Runs with PET-OMAD-S in UPET give the maximum shift of a host atom, defect formation energy and outward shift of the neighbours of 11 point defects in crystals that contain tantalum shown below.

```json
[
  {"crystal": "TaNbAl6", "crystal structure": "Cmmm", "defect": "Nb vacancy, −0.75% biaxial strain in the (010) plane, cell of 31 atoms", "max. shift of a host atom (Å)": 0.137, "defect formation energy (eV)": 2.35, "mean outward shift of neighbours (Å)": -0.030},
  {"crystal": "TiTaRu2", "crystal structure": "P4/mmm", "defect": "Ti-on-Ta antisite, cell of 32 atoms", "max. shift of a host atom (Å)": 0.021, "defect formation energy (eV)": -0.87, "mean outward shift of neighbours (Å)": -0.015},
  {"crystal": "TaMoCN", "crystal structure": "P3m1", "defect": "C-on-N antisite (next to 6 Ta), cell of 32 atoms", "max. shift of a host atom (Å)": 0.038, "defect formation energy (eV)": 1.95, "mean outward shift of neighbours (Å)": -0.009},
  {"crystal": "TaC", "crystal structure": "rock salt", "defect": "Ta vacancy, cell of 31 atoms", "max. shift of a host atom (Å)": 0.056, "defect formation energy (eV)": 4.08, "mean outward shift of neighbours (Å)": -0.005},
  {"crystal": "TiTaSi4", "crystal structure": "Amm2", "defect": "Si-on-Ti antisite, cell of 30 atoms", "max. shift of a host atom (Å)": 0.117, "defect formation energy (eV)": 3.94, "mean outward shift of neighbours (Å)": -0.005},
  {"crystal": "Ta2Be", "crystal structure": "I4/mcm", "defect": "Be-on-Ta antisite, cell of 24 atoms", "max. shift of a host atom (Å)": 0.090, "defect formation energy (eV)": 2.06, "mean outward shift of neighbours (Å)": -0.001},
  {"crystal": "TaNbN2", "crystal structure": "Pmm2", "defect": "Nb-on-Ta antisite (site 2 of 2), cell of 24 atoms", "max. shift of a host atom (Å)": 0.015, "defect formation energy (eV)": 0.01, "mean outward shift of neighbours (Å)": 0.014},
  {"crystal": "HfTaN2", "crystal structure": "P-6m2", "defect": "Hf-on-Ta antisite, cell of 36 atoms", "max. shift of a host atom (Å)": 0.037, "defect formation energy (eV)": -1.24, "mean outward shift of neighbours (Å)": 0.035},
  {"crystal": "Zr2TaC", "crystal structure": "P6_3/mmc", "defect": "C vacancy, cell of 31 atoms", "max. shift of a host atom (Å)": 0.043, "defect formation energy (eV)": 2.05, "mean outward shift of neighbours (Å)": 0.042},
  {"crystal": "HfTaC2", "crystal structure": "R-3m", "defect": "C vacancy (next to 6 Hf), cell of 31 atoms", "max. shift of a host atom (Å)": 0.055, "defect formation energy (eV)": 1.75, "mean outward shift of neighbours (Å)": 0.054},
  {"crystal": "TaMoC2", "crystal structure": "P-6m2", "defect": "Mo vacancy, cell of 35 atoms", "max. shift of a host atom (Å)": 0.185, "defect formation energy (eV)": 6.38, "mean outward shift of neighbours (Å)": 0.146}
]
```

The maximum shift of a host atom is largest for the Mo vacancy in TaMoC2, at 0.185 Å, and smallest for the Nb-on-Ta antisite in TaNbN2, at 0.015 Å. As a rule, where the defect formation energy is higher, the maximum shift of a host atom is larger too. Not every pair follows the rule. The defect formation energy of the Ta vacancy in TaC is higher than that of the Nb vacancy in TaNbAl6, 4.08 eV against 2.35 eV, yet its maximum shift of a host atom, 0.056 Å, is smaller than that of the Nb vacancy in TaNbAl6, 0.137 Å. Compare also the Nb-on-Ta antisite in TaNbN2 with the Hf-on-Ta antisite in HfTaN2: the higher defect formation energy belongs to the Nb-on-Ta antisite in TaNbN2 at 0.01 eV, against -1.24 eV for the Hf-on-Ta antisite in HfTaN2, yet the Nb-on-Ta antisite in TaNbN2 has the smaller maximum shift of a host atom, 0.015 Å against 0.037 Å. Averaged over the 3 crystals that contain nitrogen, the maximum shift of a host atom is 0.030 Å. The others average 0.088 Å.

The defect energies use the pure elements as the source and sink of atoms. The defects themselves are neutral.